**Crystals that contain magnesium: density, volume per atom and formation energy**

The following table collects calculated density, volume per atom and formation energy for 13 crystals that contain magnesium. We obtain them with PET-OMAD-S in UPET.

\begin{tabular}{lrrrr}
\hline
crystal & structure & density (g/cm³) & volume per atom (Å³) & formation energy (eV/atom) \\
\hline
MgB2C2 & P-3m1 & 3.2 & 7.3 & -0.03 \\
SrMg2 & P6\_3/mmc & 2.5 & 30.4 & -0.11 \\
LaMg2 & cubic Laves & 3.8 & 27.3 & -0.12 \\
Y3MgTl2 & P-3m1 & 7.5 & 26.0 & -0.40 \\
MgPd3 & Cmmm & 9.6 & 14.9 & -0.44 \\
LiMgRhSn & F-43m & 6.6 & 15.9 & -0.56 \\
MgBe2PN & C2/m & 2.7 & 10.7 & -0.59 \\
Ca2Mg4Bi3As & P3m1 & 5.3 & 27.7 & -0.64 \\
LiMgPtSn & F-43m & 8.7 & 16.5 & -0.68 \\
MgPd & CsCl type & 7.0 & 15.5 & -0.70 \\
SrMg2AsP & P4mm & 3.0 & 26.6 & -0.83 \\
MgZn2S3 & P3m1 & 3.4 & 20.3 & -1.01 \\
Ca2MgTe3 & P-3m1 & 4.6 & 29.2 & -1.38 \\
\hline
\end{tabular}

Across the table, the volume per atom and the density vary without any evident connection. A crystal's density is its mean atomic mass over its volume per atom. For masses in u and volumes in Å³, a factor of 1.6605 yields the value in g/cm³. The smallest volume per atom belongs to MgB2C2 (7.3 Å³), the largest volume per atom to SrMg2 (30.4 Å³).